**Computed values of density of states near the Fermi level and mean nearest-neighbour distance for crystals that contain tantalum**

Listed in the table are the density of states near the Fermi level and mean nearest-neighbour distance of 10 crystals that contain tantalum, computed with rev-vdW-DF2 using the CP2K 2026.2 code. Do not mistake the mean atomic mass for a computed property, because it comes straight from the formula of each crystal.

```
crystal    structure  DOS within 0.2 eV of the Fermi level (states/eV per atom)  mean nearest-neighbour distance (Å)  mean atomic mass (u)
TiTaVC3         Imm2                                                       0.39                                2.135                 52.63
ScTaP2Cl2      P-6m2                                                       0.59                                2.611                 59.79
ScTaP2Cl2       P2/m                                                       0.29                                2.489                 59.79
TaAl3         I4/mmm                                                       0.16                                2.725                 65.47
TaO2        P4_2/mnm                                                       0.41                                2.005                 70.98
TaNbN2         P-3m1                                                       0.27                                2.220                 75.47
Ta2MoCN2        Amm2                                                       0.18                                2.066                 82.98
TaC            P-62m                                                       0.64                                2.158                 96.48
TaAsCl           R3m                                                       0.56                                2.590                 97.11
TaPtSe2S2       C2/m                                                       0.53                                2.491                 99.68
```

If you compare the density of states near the Fermi level with the mean nearest-neighbour distance crystal by crystal, no clear trend appears. Of all the crystals in the table, TaAl3 has the largest mean nearest-neighbour distance, at 2.725 Å, and TaO2 the smallest mean nearest-neighbour distance, at 2.005 Å.